# Outward shift of the neighbours, defect formation energy, density of states near the Fermi level and maximum shift of a host atom in a set of point defects in crystals that contain nickel

For 8 point defects in crystals that contain nickel, the outward shift of the neighbours, defect formation energy, density of states near the Fermi level and maximum shift of a host atom were obtained from r2SCAN calculations carried out with the unnamed plane-wave code, and the results are collected in the following table.

```
crystal,crystal structure,defect,mean outward shift of neighbours (Å),defect formation energy (eV),DOS within 0.4 eV of the Fermi level (states/eV per atom),max. shift of a host atom (Å)
Al6Co3NiRu2,Pmmm,"Al vacancy (next to 6 Al, 4 Co, 2 Ni and 2 Ru), cell of 23 atoms",-0.02,3.9,0.52,0.1
NiSbSe,P2_13,"Sb vacancy, cell of 23 atoms",0.09,1.6,0.52,0.1
ZnNi2Ge,Heusler,"Ge vacancy, cell of 31 atoms",0.06,1.4,0.52,0.1
NiSi,P2_13,"Si vacancy, cell of 31 atoms",0.07,-0.9,0.30,0.1
LiNiP2O7,C2,"Li-on-P antisite, cell of 33 atoms",0.35,8.4,0.10,0.8
NiS,NiAs type,"Ni vacancy, cell of 35 atoms",-0.03,0.1,0.71,0.2
Ni3S4,Fd-3m,"S vacancy, cell of 27 atoms",0.17,0.6,0.51,0.4
CoNi3SiGe3,Pm,"Si-on-Ni antisite (next to 2 Co, 4 Ge, 2 Ni and 2 Si), cell of 32 atoms",0.05,2.3,0.35,0.2
```

The values of the defect formation energy and the density of states near the Fermi level vary independently of each other in this table, as far as can be seen. The defect formation energy ranges from -0.9 eV for the Si vacancy in NiSi to 8.4 eV for the Li-on-P antisite in LiNiP2O7. All defects considered are neutral, with energies given for atoms exchanged with the pure elements.